## Calculated ionisation energy, band gap and electron affinity of films that contain gallium

The following table presents calculated values of the ionisation energy, band gap and electron affinity for 10 films that contain gallium. The calculations were performed in VASP with LDA. Structural relaxation had been carried out beforehand with PBEsol, and the resulting structures were used without further change.

```
crystal,crystal structure,film,ionisation energy (eV),band gap (eV),electron affinity (eV)
LiGaO2(001),I4_1/amd,4.3 Å,6.08,0.84,5.240
GaIn2As3(100),I-4m2,6.3 Å,5.06,0.19,4.875
Ga2HgSe2(010),C2/m,9.3 Å,5.21,0.75,4.467
GaTlTe2(101),I4/mcm,7.9 Å,4.95,0.78,4.173
Ga2SbAs(11-20),R3m,4.2 Å,5.20,1.12,4.083
AlGaO3(100),C2/m,11.7 Å,7.14,3.08,4.060
GaAlN2(11-20),P3m1,6.3 Å,6.15,2.23,3.927
Ga5In3Bi2N10(11-20),–,"8 Å, Bi at the surface",4.95,1.43,3.523
Al5GaN6(10-10),P31m,9.4 Å,6.14,2.82,3.319
Sc2Al3GaN6(10-10),–,"9 Å, Sc at the surface",4.14,2.09,2.043
```

In most cases, a larger electron affinity is accompanied by a smaller band gap. The tendency does not hold for AlGaO3(100) and Sc2Al3GaN6(10-10). The electron affinity is 4.060 eV for AlGaO3(100) and 2.043 eV for Sc2Al3GaN6(10-10), but the band gap of AlGaO3(100), 3.08 eV, is larger than the 2.09 eV of Sc2Al3GaN6(10-10). Separating the 4 crystals that contain aluminium from the remainder gives mean values of the band gap of 2.55 eV and 0.85 eV, respectively. The largest band gap in the table belongs to AlGaO3(100), at 3.08 eV, while the smallest is that of GaIn2As3(100), at 0.19 eV. Ga2SbAs(11-20) and AlGaO3(100) have nearly the same electron affinity (4.083 eV and 4.060 eV), yet their band gap differs clearly (1.12 eV against 3.08 eV).